# Maximum gap near the Fermi level and maximum atomic spin moment of point defects in crystals that contain magnesium

The table lists the maximum gap near the Fermi level and maximum atomic spin moment of 8 point defects in crystals that contain magnesium, as calculated with optB88-vdW in SIESTA. The structures used had been relaxed beforehand with r2SCAN.

| crystal | crystal structure | defect | max. gap near the Fermi level (eV) | max. spin moment of an atom (μB) |
|---|---|---|---|---|
| Na2MgC2O6 | R-3 | Ga-doped, cell of 44 atoms | 4.46 | 0.15 |
| Mg3MoN4 | Pmn2_1 | Ga-doped, cell of 32 atoms | 2.81 | 0.19 |
| K6MgO4 | P6_3mc | K-on-Mg antisite, cell of 44 atoms | 1.92 | 0.21 |
| Mg2ZnO3 | P2_1/m | Zn vacancy, cell of 23 atoms | 3.55 | 0.25 |
| MgZn2O3 | I-4m2 | Mg vacancy, cell of 29 atoms | 1.75 | 0.29 |
| Mg2Zn3O5 | R-3m | Ag-doped, cell of 40 atoms | 0.90 | 0.35 |
| MgO | rock salt | Au-doped, cell of 32 atoms | 1.76 | 0.47 |
| Mg3Te2Se | I-4m2 | 16.7% Mn | 1.59 | 4.42 |

The largest maximum gap near the Fermi level in the table is found for Ga-doped Na2MgC2O6 (4.46 eV), the smallest for Ag-doped Mg2Zn3O5 (0.90 eV). In most cases, the maximum gap near the Fermi level is smaller where the maximum atomic spin moment is larger. The tendency is not followed by the Zn vacancy in Mg2ZnO3 and Ga-doped Mg3MoN4. Although the maximum atomic spin moment of the Zn vacancy in Mg2ZnO3 is larger (0.25 μB against 0.19 μB), its maximum gap near the Fermi level is larger than that of Ga-doped Mg3MoN4 (3.55 eV against 2.81 eV).